**Effective electron mass and elastic constant C13 of crystals of space group P-4m2**

Each of the 11 crystals of space group P-4m2 in the table has its effective electron mass and elastic constant C13 listed, as calculated with PBEsol in Quantum ESPRESSO.

```
crystal,electron mass (mₑ),C13 (GPa)
AlGa3Sb2As2,0.03,40.84
ZnCdTe2,0.07,38.87
Ga2AsP,0.07,55.53
Al3GaSb4,0.14,39.87
ScGa5N6,0.20,143.53
YGaN2,0.22,119.72
GaBAs2,0.24,61.51
Al2CO,0.25,123.24
Be4Te3Se,0.35,43.36
TiSi3C4,0.37,139.07
ScAlN2,0.62,143.73
```

The elastic constant C13 and the effective electron mass tend to rise together: a higher elastic constant C13 usually comes with a larger effective electron mass. An exception appears with ScGa5N6 (elastic constant C13 143.53 GPa, effective electron mass 0.20 mₑ) and Be4Te3Se (elastic constant C13 43.36 GPa, effective electron mass 0.35 mₑ): the crystal with the higher elastic constant C13, ScGa5N6, has the smaller effective electron mass. A close match in elastic constant C13 does not mean a close effective electron mass: ScGa5N6 (143.53 GPa, 0.20 mₑ) and ScAlN2 (143.73 GPa, 0.62 mₑ) show this.